Here are volume per atom and longitudinal speed of sound for 8 crystals that contain tantalum. None of these are measured. They were calculated with PBEsol in VASP.

| crystal | structure | volume per atom (Å³) | longitudinal speed of sound (km/s) |
|---|---|---|---|
| TaMo2CN2 | P3m1 | 10.3 | 7.68 |
| Sc2TaNbO8 | C222 | 13.1 | 6.79 |
| TaNbC | P3m1 | 13.7 | 6.04 |
| TaGaC2 | P6_3mc | 13.2 | 5.37 |
| TaAs | WC type | 17.1 | 5.23 |
| TaW2Mo | F-43m | 16.0 | 5.23 |
| Ti2TaW3 | P3m1 | 16.0 | 4.81 |
| TiTaCu2 | Pmmm | 14.1 | 4.75 |

The volume per atom ranges from 10.3 Å³ for TaMo2CN2 to 17.1 Å³ for TaAs. Longitudinal speed of sound and volume per atom tend to move in opposite directions. Where the longitudinal speed of sound is higher, the volume per atom is usually smaller. Compare TaAs with TiTaCu2. TaAs has the higher longitudinal speed of sound: 5.23 km/s against 4.75 km/s. Its volume per atom is larger, though: 17.1 Å³ against 14.1 Å³. Consider the 3 crystals that contain carbon. On average their volume per atom is 12.4 Å³. The remaining crystals average 15.3 Å³.